Here you will find calculated values of the maximum atomic spin moment and gap between filled and empty levels for 14 point defects in crystals that contain silicon. The calculations were done with mBJ in VASP. The calculations use structures that had first been relaxed with PBE.

```
crystal    crystal structure                                                                     defect  max. spin moment of an atom (μB)  gap between filled and empty levels (eV)
HfSiO4              I4_1/amd                                                                     25% Nb                             0.928                                     1.961
Si2GeN4                   Cc                                                  V-doped, cell of 28 atoms                             0.878                                     1.440
ZrSi5N8                  I-4                                                  V-doped, cell of 28 atoms                             0.867                                     1.186
Zr2SiGeO8               Cmm2                                 Zr vacancy (site 2 of 2), cell of 23 atoms                             0.780                                     0.951
TiSiO4                  Cmmm                                               Ti vacancy, cell of 23 atoms                             0.711                                     0.131
Mg2TiSiO6                 Cm                                 Mg vacancy (6-fold site), cell of 29 atoms                             0.658                                     0.174
SiO2                  rutile                                                                    6.25% N                             0.648                                     3.748
Si2GeO6                   C2                                                                    16.7% N                             0.616                                     4.539
SiGeO4                C222_1                                                                    6.25% N                             0.613                                     5.067
HfTiSi2O8              I-4m2                                                  P-doped, cell of 36 atoms                             0.473                                     1.798
Si3N4                 P6_3/m                                                  C-doped, cell of 28 atoms                             0.410                                     2.554
SiC7                   P-42m  H interstitial, +0.8% biaxial strain in the (001) plane, cell of 33 atoms                             0.399                                     1.417
LiSiNO                Pca2_1                                                 Cd-doped, cell of 32 atoms                             0.296                                     0.715
Si2PbN4                I-42d                                                 Al-doped, cell of 28 atoms                             0.084                                     0.000
```

The maximum atomic spin moment does not follow the gap between filled and empty levels in any clear way here. Although V-doped Si2GeN4 and the H interstitial in SiC7 are almost equal in gap between filled and empty levels (1.440 eV against 1.417 eV), the maximum atomic spin moment of V-doped Si2GeN4 is 0.878 μB and that of the H interstitial in SiC7 is 0.399 μB.